# Calculated formation energy, minimum direct gap and volume per atom of crystals of three elements

For 15 crystals of three elements, the formation energy, minimum direct gap and volume per atom were calculated with r2SCAN+D3(BJ), using VASP, and the results are collected in the table. Unlike the other columns, the mean atomic mass needs no calculation. It is fixed by the chemical formula.

| crystal | formation energy (eV/atom) | minimum direct gap (eV) | volume per atom (Å³) | mean atomic mass (u) |
|---|---|---|---|---|
| Al3In2Sb5 (R3m) | -0.199 | 1.089 | 31.24 | 91.9 |
| GeSeS (C2/m) | -0.250 | 0.515 | 21.36 | 61.2 |
| CdSnS2 (R3m) | -0.446 | 1.022 | 27.47 | 73.8 |
| Ga5As2P3 (R3m) | -0.480 | 1.494 | 20.94 | 59.1 |
| GaTlS2 (P-6m2) | -0.489 | 0.732 | 24.42 | 84.6 |
| In4SeS3 (P-3m1) | -0.722 | 1.169 | 27.24 | 79.3 |
| ZnGa2S4 (R-3m) | -0.864 | 1.707 | 20.01 | 47.6 |
| HfPtSe4 (C2/m) | -0.911 | 0.654 | 23.67 | 114.9 |
| ScB5N6 (P-62m) | -1.128 | 2.818 | 9.46 | 15.3 |
| ZnSn2O3 (Cmm2) | -1.334 | 1.564 | 16.95 | 58.5 |
| Hf2Se3S (P3m1) | -1.644 | 1.609 | 24.35 | 104.3 |
| Hf3SeS5 (R3) | -1.840 | 1.788 | 22.73 | 86.1 |
| ZrHf2S6 (P-3m1) | -1.885 | 1.851 | 22.35 | 71.2 |
| CaMg2Cl6 (C2/m) | -2.372 | 5.742 | 23.69 | 33.5 |
| Si3GeO8 (I-42m) | -2.540 | 4.956 | 10.66 | 23.7 |

No crystal here exceeds CaMg2Cl6 in minimum direct gap, which reaches 5.742 eV, and none falls below GeSeS, which comes to 0.515 eV. The minimum direct gap and the formation energy move mostly in opposite directions: a larger minimum direct gap usually goes with a lower formation energy. The minimum direct gap of Ga5As2P3 is larger than that of HfPtSe4, 1.494 eV compared with 0.654 eV, and still its formation energy is higher: -0.480 eV/atom for Ga5As2P3, -0.911 eV/atom for HfPtSe4.